# Computed values of mean nearest-neighbour distance, maximum atomic spin moment and energy above the bulk for sheets that contain chromium

My calculations with rev-vdW-DF2 in VASP gave the mean nearest-neighbour distance, maximum atomic spin moment and energy above the bulk of the 12 sheets that contain chromium shown in the table.

| crystal | form | mean nearest-neighbour distance (Å) | max. spin moment of an atom (μB) | energy above the bulk (J/m²) |
|---|---|---|---|---|
| CrAsSe4 | 2 layers | 2.4834 | 2.305 | 0.45 |
| TiCrTe4 | single layer | 2.7125 | 2.649 | 0.41 |
| CrTe2 | single layer | 2.6894 | 2.675 | 0.52 |
| TaCrTe4 | single layer | 2.7109 | 2.676 | 0.39 |
| CrPS4 | single layer | 2.1139 | 2.777 | 0.30 |
| CrAlCl2O2 | single layer | 2.0628 | 2.808 | 0.22 |
| CrAgP2Se6 | 2 layers | 2.3262 | 2.853 | 0.29 |
| CrSbS3 | single layer | 2.4106 | 2.874 | 0.33 |
| VCrCl2O2 | 2 layers | 2.0888 | 2.884 | 0.22 |
| TiCrCl6 | single layer | 2.3693 | 2.987 | 0.20 |
| Cr2TeSe2 | single layer | 2.5793 | 2.993 | 0.39 |
| CrGeTe3 | 2 layers | 2.6080 | 3.014 | 0.33 |

- In general I found that a higher energy above the bulk goes together with a larger mean nearest-neighbour distance, but not in every case.
- An example that breaks the pattern is CrAsSe4 compared with TaCrTe4. Its energy above the bulk (0.45 J/m²) is higher than that of TaCrTe4 (0.39 J/m²), and still its mean nearest-neighbour distance (2.4834 Å) is smaller than the 2.7109 Å of TaCrTe4.
- The energy above the bulk ranges from 0.20 J/m² for TiCrCl6 to 0.52 J/m² for CrTe2.
- I split the table into the 3 crystals that contain chlorine and the rest. The first group has a mean energy above the bulk of 0.21 J/m², the second one of 0.38 J/m².